Calculations with r2SCAN in the unnamed plane-wave code give the gap between filled and empty levels, change in volume per atom and distance to the site's neighbours of 9 point defects in crystals that contain oxygen, collected in the table.

| crystal | crystal structure | defect | gap between filled and empty levels (eV) | change in volume (%) | mean distance to neighbours (Å) |
|---|---|---|---|---|---|
| BiVO4 | I4_1/a | 3.12% Cl | 0.95 | 3.4 | 2.3263 |
| Y2O3 | P-3m1 | 5.56% As | 0.65 | 7.0 | 2.7191 |
| WMoO6 | P4/nmm | F-doped, cell of 32 atoms | 0.00 | −1.1 | 1.9697 |
| KNbO3 | P4mm | Sr-doped, cell of 40 atoms | 0.00 | −1.4 | 2.7785 |
| Ti3SnO8 | Immm | 3.12% N | 1.56 | 0.7 | 2.0521 |
| BaTiO3 | P4mm | 25% Sr | 2.24 | −2.1 | 2.8052 |
| WO3 | P4/nmm | 12.5% Hf | 0.00 | 2.4 | 2.0207 |
| LaAlO3 | R-3c | Mo-doped, cell of 40 atoms | 1.94 | 3.0 | 2.0537 |
| MgTa2O6 | P4_2/mnm | Ru-doped, cell of 36 atoms | 1.36 | −0.8 | 1.9558 |

No consistent trend connects the distance to the site's neighbours with the change in volume per atom here.